Calculations with Tersoff in LAMMPS provided the maximum shift of a host atom and outward shift of the neighbours of 18 silicon vacancies in crystals that contain germanium, which are presented in the following table.

```
crystal	crystal structure	defect	max. shift of a host atom (Å)	mean outward shift of neighbours (Å)
Si3Ge	P3m1	Si vacancy (next to 3 Ge and 1 Si), −1.5% biaxial strain in the (0001) plane, cell of 35 atoms	0.24	0.1
Si2Ge	C2/m	Si vacancy (site 3 of 4), cell of 71 atoms	2.47	-0.6
Si7Ge	Cm	Si vacancy (site 3 of 7), cell of 31 atoms	2.50	-0.6
Si13Ge	R3m	Si vacancy (site 10 of 13), cell of 41 atoms	0.58	-0.1
SiGe7	P-43m	Si vacancy, cell of 31 atoms	0.15	0.1
Si4Ge	R3m	Si vacancy (site 4 of 8), cell of 39 atoms	1.15	-0.5
Si5Ge3	Amm2	Si vacancy (site 1 of 4), cell of 31 atoms	0.28	0.2
Si9Ge	Imm2	Si vacancy (site 5 of 5), cell of 29 atoms	0.24	0.2
SiGe2	C2/m	Si vacancy (next to 4 Ge), cell of 23 atoms	0.12	0.1
Si4Ge3	Cm	Si vacancy (site 2 of 8), cell of 27 atoms	0.15	0.1
Si3Ge2	Imm2	Si vacancy (site 5 of 6), cell of 29 atoms	0.14	0.1
Si5Ge7	Cm	Si vacancy (site 1 of 5), cell of 35 atoms	0.17	0.1
Si13Ge3	Cm	Si vacancy (site 11 of 13), cell of 31 atoms	0.82	0.2
SiGe	Cm	Si vacancy (next to 2 Ge and 2 Si), cell of 35 atoms	0.24	0.2
SiGe3	P-6m2	Si vacancy, cell of 31 atoms	0.19	0.1
Si6Ge	R3m	Si vacancy (site 1 of 12), cell of 41 atoms	0.26	0.1
Si15Ge	Cm	Si vacancy (site 3 of 15), cell of 47 atoms	0.43	0.3
Si3Ge5	P3m1	Si vacancy (site 1 of 3), cell of 31 atoms	0.12	0.1
```

For the crystals listed, outward shift of the neighbours and maximum shift of a host atom appear to be unrelated, at least in any clear way.